I ran PBE+D3(BJ) calculations in SIESTA for 6 films that contain antimony and collected their mean nearest-neighbour distance, ionisation energy, electron affinity and surface energy in the table below.

| crystal | crystal structure | film | mean nearest-neighbour distance (Å) | ionisation energy (eV) | electron affinity (eV) | surface energy (J/m²) |
|---|---|---|---|---|---|---|
| AlGaSbAs(11-20) | P3m1 | 8.4 Å | 2.521 | 4.924 | 3.715 | 0.7 |
| MgSiSb2(010) | Pna2_1 | 9.0 Å | 2.629 | 4.787 | 3.978 | 0.6 |
| GaInSb2(11-20) | P3m1 | 6.7 Å | 2.730 | 4.753 | 4.141 | 0.5 |
| Ba2LaSbO6(010) | C2/m | 12.1 Å | 2.199 | 4.604 | 2.288 | 1.5 |
| AlInBiSb(11-20) | R3m | 4.6 Å | 2.739 | 4.486 | 3.448 | 0.5 |
| Ba2AgSb(110) | Heusler | 5.9 Å | 3.440 | 2.058 | 1.949 | 0.7 |

Ba2AgSb(110) has the largest mean nearest-neighbour distance in the table, at 3.440 Å, and Ba2LaSbO6(010) the smallest mean nearest-neighbour distance, at 2.199 Å. I see a tendency for the mean nearest-neighbour distance to run against the ionisation energy: where the ionisation energy is higher, the mean nearest-neighbour distance is mostly smaller. I find that MgSiSb2(010) and Ba2LaSbO6(010) break the tendency. MgSiSb2(010) has the higher ionisation energy (4.787 eV to 4.604 eV), while its mean nearest-neighbour distance, 2.629 Å, is larger than that of Ba2LaSbO6(010), 2.199 Å.